Net spin moment per atom, degree of spin polarisation near the Fermi level and density of states near the Fermi level of crystals of two elements

This table covers net spin moment per atom, degree of spin polarisation near the Fermi level and density of states near the Fermi level for 7 crystals of two elements. The numbers come from calculations. They were run in VASP with MS-PBEl. The atomic mass values are not results of the calculations. They follow from the composition in the formula.

| crystal | structure | net moment per atom (μB) | degree of spin polarisation (%) | DOS within 0.2 eV of the Fermi level (states/eV per atom) | mean atomic mass (u) |
|---|---|---|---|---|---|
| MoO2 | P4_2/mnm | 0.67 | 100.0 | 0.20 | 42.6 |
| Co3As | Pm-3n | 1.17 | 69.0 | 0.71 | 62.9 |
| CrB2 | P6/mmm | 0.65 | 61.0 | 0.41 | 24.5 |
| Fe3As | Pm-3n | 1.88 | 60.3 | 0.58 | 60.6 |
| Fe2O3 | R-3c | 1.38 | 31.8 | 0.99 | 31.9 |
| MnB2 | P6/mmm | 0.65 | 8.2 | 0.30 | 25.5 |
| Mn3As | Pm-3n | 1.47 | 2.2 | 0.38 | 59.9 |

The mean net spin moment per atom is 1.51 μB for the 3 crystals that contain arsenic. It is 0.84 μB for the remaining ones. A higher mean atomic mass mostly goes with a larger net spin moment per atom. The link is not strict. An exception is Co3As compared with Mn3As. Its mean atomic mass is higher: 62.9 u versus 59.9 u. Its net spin moment per atom is smaller: 1.17 μB versus 1.47 μB.